### Computed values of lattice parameter a, basal-plane product of resistivity and mean free path and formation energy for crystals of space group P-3m1 that contain carbon

The following values of lattice parameter a, basal-plane product of resistivity and mean free path and formation energy were computed for 6 crystals of space group P-3m1 that contain carbon. All calculations were performed with r2SCAN in the unnamed code.

| crystal | a (Å) | basal-plane product of resistivity and mean free path (×10⁻¹⁶ Ω m²) | formation energy (eV/atom) |
|---|---|---|---|
| HfW2C3 | 3.14 | 8.693 | -0.27 |
| Ta2VC3 | 3.10 | 9.006 | -0.66 |
| Zr3C2 | 3.35 | 13.060 | -0.90 |
| Nb2VC3 | 3.11 | 8.671 | -0.62 |
| Hf2CO | 3.17 | 32.513 | -1.87 |
| Zr2VC3 | 3.21 | 15.410 | -0.81 |

The basal-plane product of resistivity and mean free path ranges from 8.671 ×10⁻¹⁶ Ω m² for Nb2VC3 to 32.513 ×10⁻¹⁶ Ω m² for Hf2CO. Crystals with a higher formation energy are generally found to have a smaller basal-plane product of resistivity and mean free path, although the trend is not followed in every case. An exception to this is found in HfW2C3 and Nb2VC3. The formation energy of HfW2C3 is higher (-0.27 eV/atom against -0.62 eV/atom), yet its basal-plane product of resistivity and mean free path is larger, at 8.693 ×10⁻¹⁶ Ω m² compared with 8.671 ×10⁻¹⁶ Ω m².